# Calculated lattice parameter a and band gap of crystals of space group Fm-3m that contain oxygen

In a series of VASP calculations with LDA, the lattice parameter a and band gap were determined for 13 crystals of space group Fm-3m that contain oxygen, and the table summarizes the outcome. These results say nothing about whether all of the crystals can be made, and some of them have so far existed only on paper.

| crystal | a (Å) | band gap (eV) |
|---|---|---|
| FeCoPb2O6 | 7.51 | 0.00 |
| BaLaZr2O6 | 8.26 | 0.00 |
| La2TiRuO6 | 7.76 | 0.19 |
| Sr2TiMnO6 | 7.59 | 0.43 |
| KHf2BiO6 | 8.11 | 0.98 |
| NaHf2BiO6 | 8.07 | 1.00 |
| LiHf2BiO6 | 8.06 | 1.01 |
| LuTaGe2O6 | 8.08 | 1.47 |
| Ba2SbPO6 | 8.00 | 1.92 |
| NaLaSn2O6 | 7.99 | 1.94 |
| Sr2ZnWO6 | 7.86 | 2.59 |
| NaLaZr2O6 | 8.15 | 2.70 |
| Sr2TiSnO6 | 7.89 | 3.22 |

The calculated lattice parameter a reaches its largest value for BaLaZr2O6, namely 8.26 Å, and its smallest for FeCoPb2O6, namely 7.51 Å. No evident connection between the lattice parameter a and the band gap can be read from the table.